The table below lists the surface energy and mean nearest-neighbour distance of 8 films that contain hafnium, all calculated with PBEsol in VASP 6.6.1.

```
crystal,crystal structure,film,surface energy (J/m²),mean nearest-neighbour distance (Å)
ZrHfSe4(11-20),R-3m,5.0 Å,0.024,2.6137
BaSrHfTiO6(100),I-4,8.5 Å,1.223,2.0512
HfTiAg(100),I4mm,7.7 Å,2.081,2.7926
HfTa2C3(010),Immm,4.5 Å,2.081,2.1635
Hf2Ni3Si4(110),Cmce,7.2 Å,2.184,2.3579
HfVNiSi2(100),I-4m2,7.5 Å,2.192,2.4089
HfTaC2(11-20),R-3m,9.6 Å,3.822,2.1663
HfTa4C5(100),C2/m,9.1 Å,3.948,2.1065
```

Among the crystals in the table, HfTiAg(100) has the largest mean nearest-neighbour distance, at 2.7926 Å, and BaSrHfTiO6(100) the smallest, at 2.0512 Å. Knowing the surface energy of a crystal in this table does not allow a reliable guess at its mean nearest-neighbour distance.